Computed defect formation energy and gap between filled and empty levels of point defects in crystals that contain gallium

For 6 point defects in crystals that contain gallium, the defect formation energy and gap between filled and empty levels were calculated with PBEsol using Quantum ESPRESSO, and the results are collected in the table.

```
crystal,crystal structure,defect,defect formation energy (eV),gap between filled and empty levels (eV)
AlGaSbP,P3m1,"P-on-Ga antisite, cell of 36 atoms",1.96,0.000
GaBP2,P3m1,"P-on-Ga antisite, cell of 36 atoms",1.53,0.136
AlGaIn2O6,R3,"Al-on-In antisite (site 1 of 2), cell of 40 atoms",-2.91,2.140
AlGaCu2O4,P-3m1,"Cu vacancy, cell of 31 atoms",1.17,0.000
GaIn3As2P2,Pm,"In-on-Ga antisite, cell of 32 atoms",0.06,0.000
AlGa2InP4,P-4m2,"Ga-on-In antisite, cell of 32 atoms",-0.47,1.364
```

On the whole, the defect formation energy was lower where the gap between filled and empty levels was larger, although the tendency was not strict. Comparing the P-on-Ga antisite in GaBP2 with the In-on-Ga antisite in GaIn3As2P2 went against the tendency: the gap between filled and empty levels of the P-on-Ga antisite in GaBP2 was larger (0.136 eV against 0.000 eV), yet its defect formation energy was higher (1.53 eV against 0.06 eV). Averaged over the 3 crystals that contain indium, the gap between filled and empty levels was 1.168 eV. For the other crystals, the mean was 0.045 eV.

Defects carried no charge in these calculations. Their energies were referenced to the pure elements, which served as the source and sink of the exchanged atoms.